Calculated work function and density of states near the Fermi level for films that contain silicon

For 10 films that contain silicon I calculated the work function and density of states near the Fermi level with PBEsol, using VASP 6.6.1, and collected the results in the table below.

\begin{tabular}{lrrrr}
\hline
crystal & crystal structure & film & work function (eV) & DOS within 0.2 eV of the Fermi level (states/eV per atom) \\
\hline
CoNi2IrSi8(100) & – & 8 Å, Ir at the surface & 5.0 & 0.327 \\
CoSi(110) & CsCl type & 5.8 Å & 5.0 & 0.627 \\
NiPdSi(10-10) & P-62m & 10.6 Å & 4.8 & 0.331 \\
Ni4SiGe(010) & Pmn2\_1 & 5.0 Å & 4.7 & 0.765 \\
WSiGe(001) & Cmcm & 4.6 Å & 4.7 & 0.882 \\
NbSiAs(100) & P4/nmm & 6.9 Å & 4.5 & 0.587 \\
NbWSi4(100) & – & 8 Å, Si at the surface & 4.3 & 0.577 \\
TiSiSn(001) & – & 7 Å, Sn at the surface & 4.1 & 0.583 \\
Sc2Hf3Ni5Si5(110) & – & 10 Å, Sc at the surface & 3.7 & 0.564 \\
CaNi2Si(10-10) & P6\_3/mmc & 6.8 Å & 3.5 & 0.722 \\
\hline
\end{tabular}

In this table I can't see any clear relation between density of states near the Fermi level and work function.